**Calculated band gap and maximum atomic spin moment of crystals that contain sulfur**

Using VASP 6.6.1 with rSCAN, the band gap and maximum atomic spin moment were calculated for 8 crystals that contain sulfur, and the table below gives the values. All calculations start from structures relaxed earlier with PBEsol. The mean atomic mass in the table is not a result of the calculations but follows from the formula.

| crystal | band gap (eV) | max. spin moment of an atom (μB) | mean atomic mass (u) |
|---|---|---|---|
| TiNb2VS8 (Cm) | 0.0 | 1.5 | 45.1 |
| Ca2Fe2S2OF2 (I4/mmm) | 0.0 | 3.5 | 34.4 |
| VSnS4 (Cmmm) | 0.0 | 1.3 | 49.6 |
| Sr2CdMoS6 (I4/m) | 0.0 | 0.9 | 57.6 |
| Y2Co2S3O3 (P-4m2) | 0.0 | 0.8 | 44.0 |
| FeCu2SnS4 (Fmm2) | 0.2 | 3.2 | 53.7 |
| FeAg2SnS4 (Fmm2) | 0.3 | 3.3 | 64.8 |
| Ho2SO2 (P-3m1) | 1.8 | 3.9 | 78.8 |

In most cases, a crystal with a larger band gap also has a larger maximum atomic spin moment. FeCu2SnS4 and Ca2Fe2S2OF2 run against this tendency: the band gap of FeCu2SnS4 is larger (0.2 eV against 0.0 eV), yet its maximum atomic spin moment is smaller (3.2 μB against 3.5 μB).